## Crystals with the cubic perovskite structure that contain oxygen: lattice parameter a, minimum optical phonon frequency, shear modulus and elastic constant C12

The table below gives the lattice parameter a, minimum optical phonon frequency, shear modulus and elastic constant C12 of 6 crystals with the cubic perovskite structure that contain oxygen. All values were obtained from PBEsol calculations carried out in SIESTA.

\begin{tabular}{lrrrr}
\hline
crystal & a (Å) & min. optical phonon at Γ (cm⁻¹) & shear modulus (GPa) & C12 (GPa) \\
\hline
AgMoO3 & 3.8752 & 91.13 & 72.19 & 132.7 \\
MgTaO3 & 3.9660 & -163.84 & 50.74 & 104.8 \\
PbTiO3 & 3.9310 & -130.43 & 101.65 & 128.4 \\
BaWO3 & 4.0335 & 126.79 & 103.73 & 113.1 \\
CaWO3 & 3.9398 & -55.03 & 56.27 & 106.4 \\
SrWO3 & 3.9766 & 102.69 & 83.20 & 104.3 \\
\hline
\end{tabular}

BaWO3 shows the highest shear modulus (103.73 GPa) and MgTaO3 the lowest (50.74 GPa). Broadly speaking, the shear modulus follows the minimum optical phonon frequency: where one is higher, the other is usually higher.

The comparison of AgMoO3 with PbTiO3 runs counter to this trend. Although AgMoO3 has the higher minimum optical phonon frequency of the two (91.13 cm⁻¹ against -130.43 cm⁻¹), its shear modulus is lower (72.19 GPa against 101.65 GPa). The shear modulus grows with each step down the group in the series CaWO3 56.27 GPa, SrWO3 83.20 GPa, BaWO3 103.73 GPa, in which all other elements are kept the same. By convention, imaginary phonon frequencies are reported here as negative numbers, and their appearance signals that the structure is not stable in this form.